## Crystals that contain aluminium: density and mean nearest-neighbour distance

For 9 crystals that contain aluminium we computed the density and mean nearest-neighbour distance at the PET-MAD-S 1.6 level in UPET. The results are given in the following table. The mean atomic mass in the table comes straight from the formula, not from the calculations.

| crystal | structure | density (g/cm³) | mean nearest-neighbour distance (Å) | mean atomic mass (u) |
|---|---|---|---|---|
| Al2In4SbAs3P2 | P1 | 4.82 | 2.494 | 77 |
| AlPd6Bi | P4/mmm | 11.40 | 2.747 | 109 |
| Al3InN4 | Pm-3m | 5.49 | 2.119 | 31 |
| YAl2InN4 | I-4m2 | 5.83 | 2.036 | 39 |
| Al2CuPt | P2_1 | 9.34 | 2.518 | 78 |
| AlSbO4 | P3_121 | 3.79 | 1.772 | 35 |
| Al3Ga2InN6 | Pm | 5.03 | 1.918 | 35 |
| ScAlGa6O12 | P1 | 5.31 | 1.858 | 34 |
| Hf2AlNi2 | P4/mbm | 10.54 | 2.576 | 100 |

On the whole, the mean nearest-neighbour distance goes up with the mean atomic mass: where the mean atomic mass is higher, the mean nearest-neighbour distance is mostly larger too. One exception is AlSbO4 compared with Al3InN4: AlSbO4 has the higher mean atomic mass of the two (35 u against 31 u), yet its mean nearest-neighbour distance is smaller (1.772 Å against 2.119 Å). The mean nearest-neighbour distance is largest for AlPd6Bi (2.747 Å) and smallest for AlSbO4 (1.772 Å).